**Minimum optical phonon frequency and volume per atom of crystals of 5 elements, as calculated**

Let's start with the table. It holds the minimum optical phonon frequency and volume per atom of 10 crystals of 5 elements, all computed with SevenNet-0 in SevenNet.

```
crystal        structure  min. optical phonon at Γ (cm⁻¹)  volume per atom (Å³)
BaSrHfSnO6          Pmmm                              -55                14.401
YSc3In2B3N9         P31m                             -314                11.278
Al2GaBSb3N          Amm2                               57                21.574
BaSrHfTiO6          Pmmm                             -273                13.604
BaSrTiNbO6         F-43m                               46                13.370
LaMnCrIr2As12        P-1                               42                18.563
SrZrSnPbO6         F-43m                             -157                14.357
Ba2NaLaTi4O12     P4/mmm                             -171                12.540
SrTiSnPbO6        P4/mmm                             -219                13.188
BaScNbSnO6           R3m                               39                14.510
```

The minimum optical phonon frequency is highest for Al2GaBSb3N (57 cm⁻¹) and lowest for YSc3In2B3N9 (-314 cm⁻¹). The volume per atom and the minimum optical phonon frequency mostly go up together here. Where the volume per atom is larger, the minimum optical phonon frequency is usually higher too. BaSrHfSnO6 and BaSrTiNbO6 go against the trend. BaSrHfSnO6 has the larger volume per atom of the two (14.401 Å³ versus 13.370 Å³), but its minimum optical phonon frequency of -55 cm⁻¹ is lower than the 46 cm⁻¹ we get for BaSrTiNbO6. BaSrHfTiO6 and BaSrTiNbO6 have nearly the same volume per atom, 13.604 Å³ and 13.370 Å³, but their minimum optical phonon frequency differs clearly: -273 cm⁻¹ against 46 cm⁻¹.

The negative numbers in the frequency column aren't really negative. They stand for imaginary frequencies, and an imaginary frequency tells you the structure is not stable as it is built here. These results say nothing about whether every crystal here can be made. Some are known only on paper.